## The c-axis Drude plasma energy and Poisson's ratio of crystals of space group P-62m

Calculations with PBEsol in VASP provided the c-axis Drude plasma energy and Poisson's ratio of 6 crystals of space group P-62m, which are listed in the table below. The column with the mean atomic mass is derived from the formula and not from any calculation.

| crystal | c-axis Drude plasma energy (eV) | Poisson's ratio | mean atomic mass (u) |
|---|---|---|---|
| NiRu2 | 5.3 | 0.306 | 87 |
| InPd5 | 4.0 | 0.365 | 108 |
| Pd5Mo | 3.1 | 0.370 | 105 |
| Pt5Mo | 3.0 | 0.381 | 179 |
| Rh5Mo | 6.4 | 0.302 | 102 |
| InAg5 | 8.6 | 0.389 | 109 |

Of all entries, InAg5 shows the highest Poisson's ratio and Rh5Mo the lowest, with values of 0.389 and 0.302. The table shows a tendency for the mean atomic mass to be higher in crystals whose Poisson's ratio is higher. One counterexample is NiRu2, whose Poisson's ratio of 0.306 is higher than that of Rh5Mo (0.302). Its mean atomic mass of 87 u is nevertheless lower than the 102 u found for Rh5Mo.